### Crystals that contain rhenium: formation energies

We calculated the formation energies of 6 crystals that contain rhenium with r2SCAN+D3(BJ), using GPAW 26.7.0, and collected the results in the table. The mean atomic mass column needs no calculation of the crystal. The formula fixes it.

| crystal | structure | formation energy (eV/atom) | mean atomic mass (u) |
|---|---|---|---|
| V2ReWS8 | Pmm2 | −1.02 | 60.70 |
| ReMoSe2S2 | P-6m2 | −0.60 | 84.04 |
| ReMoTe2S2 | Pmn2_1 | −0.45 | 100.25 |
| Re2W2Se7S | P3m1 | −0.43 | 110.41 |
| ReTeS | R3m | −0.12 | 115.29 |
| Re4Te3Se5 | P3m1 | −0.02 | 126.87 |

The highest formation energy in the table belongs to Re4Te3Se5 (−0.02 eV/atom), the lowest to V2ReWS8 (−1.02 eV/atom). Sorted by mean atomic mass, the crystals stand in exactly the same order as sorted by formation energy. The 3 crystals that contain tellurium have a mean formation energy of −0.20 eV/atom, the others one of −0.68 eV/atom.